### Table of crystals of space group C2 with transverse speed of sound, refractive index and Poisson's ratio

I computed transverse speed of sound, refractive index and Poisson's ratio for 16 crystals of space group C2 with PBEsol, using the unnamed code. The results are in the table.

| crystal | transverse speed of sound (km/s) | long-wavelength refractive index | Poisson's ratio |
|---|---|---|---|
| YScSi2O7 | 4.107 | 1.861 | 0.31 |
| Y2TaNbO8 | 3.313 | 2.195 | 0.30 |
| Li2Al2SeS3 | 2.853 | 2.143 | 0.31 |
| NaLi3Nb4O12 | 2.782 | 2.038 | 0.30 |
| Ti2SiGeO8 | 2.750 | 1.641 | 0.16 |
| Ga3AsP2O12 | 2.566 | 1.699 | 0.22 |
| Li2Ga2SeS3 | 2.479 | 2.301 | 0.30 |
| Li2ZnSiSe2S2 | 2.370 | 2.314 | 0.32 |
| SiGe2SnO8 | 2.262 | 1.722 | 0.03 |
| Li2Ga2Se3S | 2.143 | 2.404 | 0.30 |
| Lu4S5O | 2.108 | 2.564 | 0.34 |
| Be2Cd2Te3Se | 2.099 | 2.848 | 0.30 |
| Li2In2SeS3 | 2.034 | 2.320 | 0.32 |
| GaPSe2S2 | 2.016 | 2.623 | 0.22 |
| AlAgSiTe2Se2 | 1.938 | 3.005 | 0.27 |
| GeSn3S8 | 1.524 | 2.439 | 0.26 |

Of all entries, AlAgSiTe2Se2 has the highest refractive index (3.005) and Ti2SiGeO8 the lowest (1.641). A higher refractive index tends to go with a lower transverse speed of sound, though not in every case. Y2TaNbO8 and Ga3AsP2O12 go against this. Y2TaNbO8 has the higher refractive index (2.195 against 1.699), yet its transverse speed of sound is higher: 3.313 km/s against 2.566 km/s. YScSi2O7 and Ti2SiGeO8 break the tendency too. YScSi2O7 has the higher refractive index (1.861 against 1.641), yet its transverse speed of sound is higher (4.107 km/s against 2.750 km/s).

Not all of these crystals are known to be makeable. Some are only hypothetical, and calculations like these do not settle the question.